Calculated mean nearest-neighbour distance and formation energy, crystals of space group P31m

Calculations with PET-OMat-S+D3(BJ) in UPET gave the mean nearest-neighbour distance and formation energy of 18 crystals of space group P31m, which are listed in the table.

\begin{tabular}{lrr}
\hline
crystal & mean nearest-neighbour distance (Å) & formation energy (eV/atom) \\
\hline
Sc2Al3InN6 & 1.94 & -1.274 \\
In5BN6 & 1.91 & -0.106 \\
Mg2Zn3SnSe3S3 & 2.44 & -0.786 \\
B6Sb5P & 2.12 & 0.268 \\
Ga6In6Te5SeS6 & 2.59 & -0.400 \\
Zr2TiZn3N6 & 2.01 & -1.008 \\
Cd3Te2S & 2.66 & -0.440 \\
MgZn3Hg2Se6 & 2.50 & -0.555 \\
Mg3Zn3Te5Se & 2.62 & -0.613 \\
Ga3In3SbP5 & 2.44 & -0.227 \\
Sn3Se5S & 2.67 & -0.406 \\
MgZn3Cd2Se6 & 2.50 & -0.694 \\
Ga3In3Sb5P & 2.59 & -0.077 \\
ZnBe5Cd3Hg3S12 & 2.26 & -0.638 \\
MgSn2I3Br3 & 2.85 & -1.084 \\
Pt3Se5S & 2.47 & -0.407 \\
Cd6TeSe2S3 & 2.58 & -0.567 \\
Ga2In2TeSeS2 & 2.55 & -0.461 \\
\hline
\end{tabular}

In this set, the mean nearest-neighbour distance did not follow the formation energy in any clear way. The mean nearest-neighbour distance ranged from 1.91 Å for In5BN6 to 2.85 Å for MgSn2I3Br3.